Here are 14 crystals that contain oxygen with their density, formation energy, minimum direct gap and volume per atom. These values come from PBEsol calculations run in VASP 6.6.1.

| crystal | density (g/cm³) | formation energy (eV/atom) | minimum direct gap (eV) | volume per atom (Å³) |
|---|---|---|---|---|
| Sr2ZrHfO6 (Cm) | 6.432 | -3.42 | 3.87 | 13.97 |
| Li2GeO3 (Cmc2_1) | 3.505 | -2.05 | 3.76 | 10.62 |
| KNaTiO3 (C2/c) | 3.073 | -2.52 | 3.68 | 14.22 |
| TaAlO4 (P-42_1m) | 7.098 | -2.91 | 3.59 | 10.60 |
| KNaHf4Bi2O12 (Pmm2) | 8.309 | -2.77 | 3.49 | 13.85 |
| NaHO (Pbcm) | 2.327 | -1.37 | 3.40 | 9.51 |
| V2Pb3O8 (C2) | 7.314 | -1.96 | 2.71 | 14.87 |
| KLiI2O8 (R-3m) | 3.705 | -0.73 | 2.04 | 15.98 |
| AgH2ClO (Cmcm) | 4.061 | -0.77 | 1.90 | 13.19 |
| LaZrNO2 (Imma) | 6.617 | -2.84 | 1.85 | 13.86 |
| TaSi2BiO8 (I-4m2) | 6.899 | -2.47 | 1.64 | 11.52 |
| NbAlSn2O6 (Amm2) | 6.131 | -2.22 | 1.47 | 12.28 |
| TiCoCuO4 (Imma) | 5.643 | -1.82 | 0.53 | 9.85 |
| Sc3Zr2N3O4 (Immm) | 4.504 | -2.19 | 0.26 | 13.01 |

The volume per atom ranges from 9.51 Å³ for NaHO up to 15.98 Å³ for KLiI2O8. There is no clear trend linking minimum direct gap and volume per atom among the entries here. If you take the 3 entries that contain potassium, their volume per atom averages 14.68 Å³. For the others the average is 12.12 Å³.